Computed values of work function and density of states near the Fermi level for films with (110) faces

For 7 films with (110) faces, the table gives the work function and density of states near the Fermi level as calculated with revPBE in Quantum ESPRESSO 7.5. The structures entering these calculations are those obtained earlier by relaxation with PBEsol.

```
crystal        crystal structure                     film  work function (eV)  DOS within 0.2 eV of the Fermi level (states/eV per atom)
Ni2PtMo3(110)                  –  11 Å, Pt at the surface                4.58                                                      1.047
Cu2TeSe(110)                   –   8 Å, Te at the surface                4.91                                                      1.059
CuSe(110)                      –   8 Å, Se at the surface                5.43                                                      0.865
YAuPb(110)          half-Heusler                    7.1 Å                3.88                                                      0.930
CoNiCu(110)                 Imm2                   10.1 Å                4.84                                                      1.073
NiMo(110)                      –  11 Å, Ni at the surface                4.14                                                      1.014
PdRh(110)                 P4/mmm                   11.5 Å                4.91                                                      1.856
```

The density of states near the Fermi level ranges from 0.865 states/eV per atom for CuSe(110) to 1.856 states/eV per atom for PdRh(110). The table shows no clear relation between density of states near the Fermi level and work function.